Results for crystals that contain cobalt: net spin moment per atom, density of states near the Fermi level and degree of spin polarisation near the Fermi level

The values of net spin moment per atom, density of states near the Fermi level and degree of spin polarisation near the Fermi level shown here for 20 crystals that contain cobalt were obtained from calculations with vdW-DF-cx, run in SIESTA 5.4.2. The crystal structures used here had been relaxed beforehand with PBE.

\begin{tabular}{lrrr}
\hline
crystal & net moment per atom (μB) & DOS within 0.2 eV of the Fermi level (states/eV per atom) & degree of spin polarisation (\%) \\
\hline
CoRu2 (CdI2 type) & 0.341 & 1.5 & 3 \\
Mn3Co2Ni (P-3m1) & 2.178 & 0.8 & 78 \\
MnCoB8 (P2/m) & 0.062 & 0.4 & 4 \\
CoRh (R-3m) & 1.110 & 1.6 & 25 \\
AlCoCu2 (Cmmm) & 0.340 & 0.7 & 47 \\
Mn3Co3Ge2 (Amm2) & 0.973 & 1.1 & 9 \\
Co3NiB2 (Fmm2) & 0.390 & 1.2 & 50 \\
ZrHfCo6B (P4mm) & 0.287 & 0.8 & 51 \\
CoCu (WC type) & 0.808 & 1.1 & 68 \\
Fe3Co2Ni (P-3m1) & 2.071 & 1.2 & 77 \\
TlCo2S2 (I4/mmm) & 0.327 & 0.7 & 20 \\
CoCu (I4\_1/amd) & 0.804 & 1.0 & 67 \\
La2FeCoO6 (P4/mmm) & 0.457 & 0.6 & 68 \\
SrCo2As2 (I4/mmm) & 0.191 & 0.7 & 24 \\
CoPd (C2/m) & 1.088 & 1.2 & 79 \\
FeCo4 (Immm) & 1.803 & 1.0 & 68 \\
Al4Co2WMo (Pmm2) & 0.082 & 0.8 & 5 \\
TiAlCoIr (P4mm) & 0.099 & 0.8 & 0 \\
Co5NiRu (Cm) & 1.152 & 1.5 & 36 \\
Co3Cu2 (Immm) & 0.952 & 1.1 & 69 \\
\hline
\end{tabular}

The net spin moment per atom ranges from 0.062 μB for MnCoB8 to 2.178 μB for Mn3Co2Ni. As a rule, though not without exceptions, the net spin moment per atom is larger for crystals whose degree of spin polarisation near the Fermi level is higher. A departure from this pattern is seen for ZrHfCo6B and Mn3Co3Ge2. Their degrees of spin polarisation near the Fermi level are 51 % and 9 %, so ZrHfCo6B has the higher degree of spin polarisation near the Fermi level, but the net spin moments per atom are 0.287 μB and 0.973 μB, so the net spin moment per atom of ZrHfCo6B is smaller. Here, too, the tendency does not hold. For La2FeCoO6, the degree of spin polarisation near the Fermi level is higher than for CoRh (68 % and 25 %), whereas the net spin moment per atom is smaller (0.457 μB and 1.110 μB). Of the crystals in the table, 4 contain nickel. Their mean net spin moment per atom is 1.448 μB, against 0.608 μB for the others.